### Elastic constant C33 and shear modulus of crystals that contain yttrium

For 12 crystals that contain yttrium, the elastic constant C33 and shear modulus given below were obtained from PBEsol calculations performed with the unnamed code.

| crystal | C33 (GPa) | shear modulus (GPa) |
|---|---|---|
| YZrN2 (R-3m) | 414 | 158 |
| YAl4N5 (I4/mmm) | 414 | 156 |
| YSc2N3 (P-3m1) | 401 | 146 |
| YScInN3 (I4mm) | 271 | 109 |
| YIn4N5 (I4/mmm) | 296 | 104 |
| PaYO4 (I4_1/amd) | 422 | 89 |
| Y4ScAs5 (I4/m) | 201 | 54 |
| YMnC (P4/nmm) | 137 | 51 |
| Y2ZnNiO6 (R-3) | 235 | 50 |
| YGaIn2O6 (P-6m2) | 226 | 48 |
| YTlO3 (R32) | 160 | 41 |
| YGa2InN4 (P3m1) | 263 | 40 |

Of all entries, YZrN2 shows the highest shear modulus, 158 GPa, and YGa2InN4 the lowest, 40 GPa. For most of the crystals, a higher elastic constant C33 goes together with a higher shear modulus. Not all crystals follow this pattern. The elastic constant C33 is higher for YGa2InN4 (263 GPa) than for YMnC (137 GPa), whereas the shear modulus of YGa2InN4 (40 GPa) is lower than that of YMnC (51 GPa).